Here 9 films that contain gallium are compared by their electron affinity, band gap and ionisation energy, each value calculated with HSE06@PBE as implemented in GPAW. These values were computed on structures relaxed beforehand with PBEsol.

| crystal | crystal structure | film | electron affinity (eV) | band gap (eV) | ionisation energy (eV) |
|---|---|---|---|---|---|
| Li2AlGaO4(010) | C2/m | 5.7 Å | 2.7 | 4.7 | 7.450 |
| AlGaInP3(010) | Cm | 3.9 Å | 3.4 | 2.7 | 6.130 |
| GaIn4P5(100) | Imm2 | 4.1 Å | 3.5 | 2.4 | 5.837 |
| Al2GaAs2P(100) | Imm2 | 9.9 Å | 4.3 | 1.4 | 5.686 |
| AlGa4N5(100) | I-4 | 3.5 Å | 4.1 | 1.5 | 5.630 |
| Ga4SbAsP2(010) | Cm | 10.0 Å | 4.0 | 1.3 | 5.318 |
| AlGaSbAs(11-20) | – | 8 Å, Sb at the surface | 3.8 | 1.0 | 4.855 |
| GaSb(110) | zinc blende | 8.6 Å | 3.7 | 1.0 | 4.770 |
| YGa3O6(0001) | – | 9 Å, Y at the surface | 1.0 | 2.8 | 3.749 |

Among the crystals, 3 contain antimony. Their mean band gap is 1.1 eV, while that of the others is 2.6 eV. As a rule, though not without exceptions, a larger band gap goes with a smaller electron affinity in this table. AlGa4N5(100) runs against this trend. Its band gap is larger than that of GaSb(110) (1.5 eV against 1.0 eV), yet its electron affinity is larger (4.1 eV against 3.7 eV).